# Computed shear modulus and minimum optical phonon frequency of crystals of space group P4/mmm

The data cover 18 crystals of space group P4/mmm. For each one the table gives the shear modulus and minimum optical phonon frequency. We calculated them with MACE-MPA-0, using MACE.

```
crystal      shear modulus (GPa)  min. optical phonon at Γ (cm⁻¹)
NiPt                        84.8                            162.3
ZrVAl6                      57.2                            129.5
ZrHfB2                      81.0                            114.8
NbCoRu2                     93.4                             88.3
Co4Ni5Mo3                   90.0                             85.4
MnFe2Pd9                    71.3                             75.3
VFe3N                       86.9                             74.1
Al5Ni                       33.6                             72.0
Mn5Co3Pt2                   81.2                             64.0
KLaSn2O6                    82.0                             48.6
ZrZn4Sb2As2                 17.9                             21.1
Sr2TiMnO6                   93.1                             10.4
AlPb2SbO6                   88.0                            -26.2
BaCaNb2O6                   63.4                           -120.7
NbCrSiC                     54.0                           -177.2
CaTi2SnO6                   92.8                           -177.7
ZrZnSeO2                    35.0                           -235.0
LaScAl2O6                  104.3                           -257.7
```

Among these crystals, the minimum optical phonon frequency of NiPt is highest, at 162.3 cm⁻¹. The minimum optical phonon frequency of LaScAl2O6 is lowest, at -257.7 cm⁻¹. Knowing the minimum optical phonon frequency of a crystal here does not help predict its shear modulus.

A similar minimum optical phonon frequency does not mean a similar shear modulus. NbCrSiC and CaTi2SnO6 have -177.2 cm⁻¹ and -177.7 cm⁻¹, but 54.0 GPa and 92.8 GPa. For the 7 crystals that contain oxygen, the minimum optical phonon frequency averages -108.3 cm⁻¹. For the remaining crystals it averages 64.5 cm⁻¹. A negative phonon frequency in this table is an imaginary frequency. It shows that the structure, as given, is not stable.